The table covers 9 crystals of space group P4/mmm. Their c-axis Drude plasma energy, Fermi velocity and density of states near the Fermi level were not measured but calculated, using PBE as implemented in VASP.

```
crystal  c-axis Drude plasma energy (eV)  mean Fermi velocity (×10⁵ m/s)  DOS within 0.2 eV of the Fermi level (states/eV per atom)
TiAl2Rh                            3.763                             3.6                                                        0.8
NiIr                               6.641                             3.8                                                        1.3
ZrVC2                              5.354                             3.9                                                        0.5
MnAl                               6.511                             4.6                                                        0.5
NbRh                               7.589                             6.0                                                        0.8
MnPt                               7.181                             6.0                                                        0.4
CaCuO2                             0.559                             6.6                                                        0.2
CaCuSe2                            0.598                             6.7                                                        0.3
CaCuS2                             0.621                             6.7                                                        0.3
```

A higher c-axis Drude plasma energy tended to go with a higher density of states near the Fermi level in this table. MnPt and TiAl2Rh did not fit this. The c-axis Drude plasma energy of MnPt was higher (7.181 eV against 3.763 eV), but its density of states near the Fermi level, 0.4 states/eV per atom, was lower than the 0.8 states/eV per atom of TiAl2Rh. NiIr and MnAl showed that a similar c-axis Drude plasma energy (6.641 eV against 6.511 eV) need not mean a similar density of states near the Fermi level: they had 1.3 states/eV per atom and 0.5 states/eV per atom.